Point defects in crystals that contain strontium compared by distance to the site's neighbours, substitution energy and change in volume per atom

For 7 point defects in crystals that contain strontium we give the distance to the site's neighbours, substitution energy and change in volume per atom. All values were computed with SevenNet-0 using SevenNet 0.13.0.

```
crystal  crystal structure                      defect  mean distance to neighbours (Å)  substitution energy (eV)  change in volume (%)
SrS2                I4/mcm  Br-doped, cell of 24 atoms                           2.7382                     -0.24                 1.524
BaSrSi4               P2/m  As-doped, cell of 24 atoms                           2.6228                     -0.59                 0.956
SrSnF4                R-3m   H-doped, cell of 24 atoms                           2.4396                      4.53                 1.789
Sr3P4                 Fdd2  Ge-doped, cell of 28 atoms                           2.3803                      0.69                 1.124
SrSnO3                Imma   N-doped, cell of 40 atoms                           2.1353                      4.92                 0.540
Sr6GaN5           P6_3/mcm   O-doped, cell of 24 atoms                           1.9671                     -3.29                 0.014
SrRu2O6              P-31m   N-doped, cell of 27 atoms                           1.7945                      2.61                -0.577
```

Of all the entries, N-doped SrSnO3 has the highest substitution energy, at 4.92 eV. The lowest is that of O-doped Sr6GaN5, at -3.29 eV. The substitution energy and the distance to the site's neighbours appear unrelated for these crystals. The defects are neutral, and their energies are for atoms exchanged with the pure elements.